For 11 crystals that contain lead, we calculated the band gaps with HSE06 as implemented in VASP 6.6.1. Structural relaxation was carried out earlier with a separate method, r2SCAN+rVV10. The mean atomic mass follows from the formula alone and does not come from the calculations.

```json
[
  {"crystal": "CdPbTe2 (P-6m2)", "mean atomic mass (u)": 144, "band gap (eV)": 0.000},
  {"crystal": "SnPbBr2O2 (P4mm)", "mean atomic mass (u)": 86, "band gap (eV)": 0.000},
  {"crystal": "HgPbSe2 (P-6m2)", "mean atomic mass (u)": 141, "band gap (eV)": 0.000},
  {"crystal": "SnPbTeSe (Pm)", "mean atomic mass (u)": 133, "band gap (eV)": 0.210},
  {"crystal": "PbS (Cmcm)", "mean atomic mass (u)": 120, "band gap (eV)": 1.618},
  {"crystal": "SnPbO2 (Pbcm)", "mean atomic mass (u)": 89, "band gap (eV)": 2.090},
  {"crystal": "PbO (P6_3mc)", "mean atomic mass (u)": 112, "band gap (eV)": 2.090},
  {"crystal": "SnPb3O6 (R3)", "mean atomic mass (u)": 84, "band gap (eV)": 2.845},
  {"crystal": "PbO (Pbcm)", "mean atomic mass (u)": 112, "band gap (eV)": 2.951},
  {"crystal": "GePb5O8 (P-1)", "mean atomic mass (u)": 88, "band gap (eV)": 3.311},
  {"crystal": "SnPbF4 (P4/nmm)", "mean atomic mass (u)": 67, "band gap (eV)": 4.250}
]
```

A higher mean atomic mass generally goes with a smaller band gap, although not in every case. The tendency does not hold for PbO (P6_3mc) and SnPbBr2O2. Although PbO (P6_3mc) has a higher mean atomic mass, 112 u compared with 86 u, its band gap of 2.090 eV is larger than the 0.000 eV of SnPbBr2O2.